**Results for crystals that contain arsenic: extinction coefficient at 193 nm, onset of strong absorption, refractive index at 193 nm and median optical transition energy**

Each row of the table is one of 6 crystals that contain arsenic. The columns hold extinction coefficient at 193 nm, onset of strong absorption, refractive index at 193 nm and median optical transition energy, and these were computed in VASP 6.6.1 with r2SCAN (shifted to the PBE0 gap).

| crystal | structure | extinction coefficient at 193 nm | onset of absorption above 10 per μm (eV) | refractive index at 193 nm | median optical transition energy (eV) |
|---|---|---|---|---|---|
| Al6AsN5 | P31m | 1.138 | 5.66 | 2.983 | 8.978 |
| CuSiAsS | R3m | 2.160 | 2.87 | 2.215 | 5.914 |
| Al2AsN | Cm | 2.256 | 3.99 | 2.674 | 6.606 |
| ScAg2AsS4 | P2/m | 2.486 | 2.73 | 1.746 | 4.516 |
| Al6As5N | P31m | 2.909 | 4.00 | 2.479 | 5.947 |
| AlAs | wurtzite | 3.262 | 4.20 | 2.430 | 5.848 |

The onset of strong absorption is highest for Al6AsN5 (5.66 eV) and lowest for ScAg2AsS4 (2.73 eV). Most crystals with a higher refractive index at 193 nm also have a higher onset of strong absorption. This is a tendency, not a strict rule. Al2AsN and AlAs go against this tendency. Al2AsN has the higher refractive index at 193 nm of the two (2.674 and 2.430), but its onset of strong absorption of 3.99 eV is lower than that of AlAs, which is 4.20 eV. For the onset of strong absorption, a mean of 4.55 eV holds for the 3 crystals that contain nitrogen, and a mean of 3.27 eV for the others.